Point defects in crystals that contain gold compared by density of states near the Fermi level, change in volume per atom and distance to the site's neighbours

For 8 point defects in crystals that contain gold, density of states near the Fermi level, change in volume per atom and distance to the site's neighbours were computed using HISS in the unnamed code, and the results are collected below.

| crystal | crystal structure | defect | DOS within 0.4 eV of the Fermi level (states/eV per atom) | change in volume (%) | mean distance to neighbours (Å) |
|---|---|---|---|---|---|
| Au5Sn | R32 | 20% Ga | 0.229 | 3.86 | 3.0823 |
| K2AuBr4 | P4/mmm | Rb-doped, cell of 28 atoms | 0.298 | 1.27 | 3.5065 |
| Ti3Au | Pm-3n | Hf-doped, cell of 32 atoms | 0.612 | 1.13 | 2.9855 |
| AuSn | NiAs type | 12.5% Ga | 0.318 | 0.39 | 2.8533 |
| Zn5Au | P-62m | 3.33% Al | 0.171 | 0.34 | 2.7621 |
| Ta3Au | Pm-3n | W-doped, cell of 32 atoms | 0.785 | -0.45 | 2.9992 |
| AgAu3 | I4/mmm | Li-doped, cell of 32 atoms | 0.227 | -0.59 | 2.8844 |
| Au2PdSn3 | R-3c | 16.7% Ga | 0.281 | -2.77 | 2.6888 |

At 3.86 %, the change in volume per atom of Au5Sn with 20% Ga is the largest in the set, while Au2PdSn3 with 16.7% Ga sits at the bottom with -2.77 %. The distance to the site's neighbours mostly follows the change in volume per atom: the larger the one, the larger the other, with some exceptions. Not every pair fits. AuSn with 12.5% Ga has 0.39 % for the change in volume per atom and W-doped Ta3Au has -0.45 %, but the distance to the site's neighbours of AuSn with 12.5% Ga (2.8533 Å) is smaller than that of W-doped Ta3Au (2.9992 Å). A further exception: Zn5Au with 3.33% Al has the larger change in volume per atom (0.34 % against -0.59 % for Li-doped AgAu3), but its distance to the site's neighbours (2.7621 Å) is smaller than the 2.8844 Å of Li-doped AgAu3.